The following table gives the density and maximum zone-centre phonon frequency without LO shift for 8 crystals of four elements. The values are results of SevenNet-l3i5 calculations run in SevenNet.

```json
[
  {"crystal": "Bi2TeCl2O", "structure": "P-4m2", "density (g/cm³)": 7.0, "max. phonon at Γ, no LO shift (cm⁻¹)": 212.85},
  {"crystal": "Co3PdSi3Ge", "structure": "Pm", "density (g/cm³)": 7.1, "max. phonon at Γ, no LO shift (cm⁻¹)": 418.84},
  {"crystal": "ZrHf2Pb3O9", "structure": "P4/mmm", "density (g/cm³)": 9.2, "max. phonon at Γ, no LO shift (cm⁻¹)": 716.81},
  {"crystal": "Ba2ScZrO6", "structure": "Fm-3m", "density (g/cm³)": 5.5, "max. phonon at Γ, no LO shift (cm⁻¹)": 720.02},
  {"crystal": "ZnCu2PbO4", "structure": "P-3m1", "density (g/cm³)": 6.5, "max. phonon at Γ, no LO shift (cm⁻¹)": 722.72},
  {"crystal": "YTi2Al3O9", "structure": "Cmmm", "density (g/cm³)": 4.6, "max. phonon at Γ, no LO shift (cm⁻¹)": 864.27},
  {"crystal": "Sr2MgB2S6", "structure": "C2/m", "density (g/cm³)": 2.9, "max. phonon at Γ, no LO shift (cm⁻¹)": 864.89},
  {"crystal": "ZrNbSi2O8", "structure": "I-4m2", "density (g/cm³)": 4.6, "max. phonon at Γ, no LO shift (cm⁻¹)": 1010.71}
]
```

Crystals with a higher maximum zone-centre phonon frequency without LO shift tend to have a lower density, although the relation is not strict. A counterexample is provided by ZrHf2Pb3O9 and Bi2TeCl2O. The former has the higher maximum zone-centre phonon frequency without LO shift, 716.81 cm⁻¹ as opposed to 212.85 cm⁻¹, but the higher density, 9.2 g/cm³ as opposed to 7.0 g/cm³. A similar maximum zone-centre phonon frequency without LO shift does not imply a similar density. For ZrHf2Pb3O9 and ZnCu2PbO4, the maximum zone-centre phonon frequency without LO shift is 716.81 cm⁻¹ and 722.72 cm⁻¹, respectively, while the density is 9.2 g/cm³ and 6.5 g/cm³.